# Crystals of space group C2/m: density of states near the Fermi level and mean nearest-neighbour distance

Here are 17 crystals of space group C2/m. Their density of states near the Fermi level and mean nearest-neighbour distance were calculated with LDA in SIESTA 5.4.2. Only the mean atomic mass is not a calculated value. It follows from the formula.

| crystal | mean atomic mass (u) | DOS within 0.2 eV of the Fermi level (states/eV per atom) | mean nearest-neighbour distance (Å) |
|---|---|---|---|
| Ti4CN3 | 30.69 | 0.35 | 2.0944 |
| Ni3Sn4 | 92.99 | 0.39 | 2.5508 |
| MoP2 | 52.63 | 0.22 | 2.3749 |
| NbPt2Se6 | 106.32 | 0.61 | 2.5342 |
| HfWSi4 | 79.11 | 0.28 | 2.6229 |
| Al4CuRu | 45.42 | 0.21 | 2.5639 |
| TaPtSe2S2 | 99.68 | 0.57 | 2.4608 |
| Ge3Sn4 | 98.96 | 0.46 | 2.8765 |
| TaTe2 | 145.38 | 0.36 | 2.7247 |
| AlBP2 | 24.93 | 0.24 | 1.9952 |
| Hf2NbWC4 | 85.22 | 0.31 | 2.2085 |
| Ni3Sn2Bi2 | 118.78 | 0.46 | 2.6029 |
| Si4Ge3 | 47.18 | 0.36 | 2.4778 |
| PdSb2S6 | 60.26 | 0.26 | 2.3833 |
| Li2C3 | 9.98 | 0.16 | 1.7055 |
| NbW6 | 170.85 | 0.38 | 2.7074 |
| Nb2WMo2 | 112.31 | 0.52 | 2.7085 |

A higher mean atomic mass usually goes with a higher density of states near the Fermi level. An exception: NbW6 has a higher mean atomic mass than TaPtSe2S2 (170.85 u, 99.68 u), and still its density of states near the Fermi level is lower (0.38 states/eV per atom, 0.57 states/eV per atom). Averaged over the 4 crystals that contain niobium, the density of states near the Fermi level is 0.46 states/eV per atom, against 0.33 states/eV per atom for the rest. The highest density of states near the Fermi level belongs to NbPt2Se6 (0.61 states/eV per atom) and the lowest to Li2C3 (0.16 states/eV per atom).